### Density, formation energy and lattice parameter a of crystals of the CsCl type that contain silver

Here we give the density, formation energy and lattice parameter a of 9 crystals of the CsCl type that contain silver. The values come from PET-OMAD-S calculations in UPET 0.3.1. The mean atomic mass is not a calculated result. It follows from the formula.

```
crystal	mean atomic mass (u)	density (g/cm³)	formation energy (eV/atom)	a (Å)
MgAg	66.09	6.22	-0.243	3.2804
LiAg	57.41	6.35	-0.183	3.1071
AlAg	67.43	6.95	0.004	3.1820
LaAg	123.39	7.67	-0.339	3.7657
AgSn	113.29	8.99	0.062	3.4719
InAg	111.34	9.21	0.040	3.4248
ZnAg	86.62	9.52	-0.072	3.1151
NbAg	100.39	9.57	0.527	3.2655
CdAg	110.14	10.10	-0.075	3.3082
```

Crystals with a larger lattice parameter a mostly have a higher mean atomic mass as well. There are exceptions. Among the departures from this tendency is MgAg. Its lattice parameter a of 3.2804 Å exceeds the 3.1151 Å of ZnAg, whereas its mean atomic mass (66.09 u) is lower than the 86.62 u found for ZnAg. The lattice parameter a is almost equal for MgAg (3.2804 Å) and NbAg (3.2655 Å). The mean atomic mass is not: 66.09 u for MgAg, 100.39 u for NbAg. Of all crystals here, LaAg has the largest lattice parameter a. Its value is 3.7657 Å. The smallest lattice parameter a belongs to LiAg, with 3.1071 Å.